For 14 crystals that contain strontium, the density, mean nearest-neighbour distance and band gap come from calculations with SCAN+rVV10 in VASP. The table collects them. The mean atomic mass is not a result of the calculations. It follows from the formula.

```
crystal               structure  density (g/cm³)  mean nearest-neighbour distance (Å)  band gap (eV)  mean atomic mass (u)
SrMnTeO6                   P312            5.073                                1.970           2.24                  40.7
SrO                   rock salt            5.042                                2.574           3.69                  51.8
Sr2TiPtO6                  I4/m            7.113                                2.080           1.44                  51.4
Ba4SrO5                    I4/m            5.897                                2.655           2.43                  71.7
SrMnSO6                    P312            4.316                                1.781           1.87                  30.1
SrTiO3         cubic perovskite            5.130                                2.112           2.29                  36.7
SrTaNiAs2                 I-4m2            7.829                                2.646           0.00                  95.4
SrPbO2                   Pmc2_1            7.771                                2.389           1.53                  81.7
SrCaSn2O6                P4/mmm            5.831                                2.183           2.35                  46.1
SrTiNiAs2                 I-4m2            5.739                                2.618           0.00                  68.8
SrBi2O6                   P-31m            6.987                                2.163           1.62                  66.8
Sr2TiTaNi2As4              C222            6.798                                2.628           0.00                  82.1
SrHfO3                   I4/mcm            7.782                                2.169           4.61                  62.8
SrCaTiPtO6                  I-4            6.636                                2.057           1.40                  46.7
```

Crystals with a higher density mostly have a higher mean atomic mass as well. Compare Sr2TiPtO6 with Ba4SrO5. The density is 7.113 g/cm³ for Sr2TiPtO6 and 5.897 g/cm³ for Ba4SrO5. The mean atomic mass is 51.4 u for Sr2TiPtO6 and 71.7 u for Ba4SrO5, so it is lower for the crystal with the higher density. The atoms of Ba4SrO5 are heavier than those of Sr2TiPtO6. Still, Ba4SrO5 has the lower density. The reason is its volume per atom: 20.2 Å³ against 12.0 Å³. SrTaNiAs2 and SrHfO3 have nearly the same density, 7.829 g/cm³ and 7.782 g/cm³. Their mean atomic masses differ clearly, with 95.4 u against 62.8 u. SrTaNiAs2 has the highest density in the table, 7.829 g/cm³. SrMnSO6 has the lowest, 4.316 g/cm³. Some of these crystals exist only on paper. The calculations do not show whether all of them can be made.